Computed gap between filled and empty levels and maximum atomic spin moment across point defects in crystals that contain lithium

So far, 11 point defects in crystals that contain lithium have been calculated with r2SCAN in the unnamed code, and their gap between filled and empty levels and maximum atomic spin moment are listed in the table. All structures come from an earlier relaxation with PBE.

| crystal | crystal structure | defect | gap between filled and empty levels (eV) | max. spin moment of an atom (μB) |
|---|---|---|---|---|
| LiF | rock salt | F vacancy, cell of 53 atoms | 1.73 | 0.0 |
| Li2TaNbO6 | R3 | Li vacancy (site 1 of 2), cell of 39 atoms | 0.00 | 0.1 |
| LiAgCl2 | Pmn2_1 | H interstitial, +0.5% biaxial strain in the (001) plane, cell of 33 atoms | 0.49 | 0.2 |
| NaLiNbSbO6 | R3 | Mo-doped, cell of 40 atoms | 0.37 | 0.4 |
| Li4SiO4 | P-1 | N-doped, cell of 36 atoms | 1.22 | 0.5 |
| Li2PNO6 | R32 | 7.14% Pt | 0.00 | 0.8 |
| LiCrO2 | C2/m | N-doped, cell of 32 atoms | 0.48 | 2.4 |
| Li2MgMn3O8 | R-3m | Mg-on-Mn antisite, cell of 56 atoms | 0.00 | 2.6 |
| LiCoO2 | R-3m | Co-on-Li antisite, +2% biaxial strain in the (0001) plane, cell of 28 atoms | 0.00 | 3.0 |
| Li2Mn3CdO8 | R-3m | Mn interstitial, cell of 29 atoms | 0.11 | 4.1 |
| Na4Li2MnCl8 | I4/mmm | middle pair of Br dopants, cell of 30 atoms | 3.75 | 4.5 |

Ranked by maximum atomic spin moment, Na4Li2MnCl8 (middle pair of Br dopants) stands at the top with 4.5 μB and the F vacancy in LiF at the bottom with 0.0 μB. No clear connection between maximum atomic spin moment and gap between filled and empty levels appears in these results. The 3 crystals that contain manganese have a mean maximum atomic spin moment of 3.7 μB, and the others one of 0.9 μB.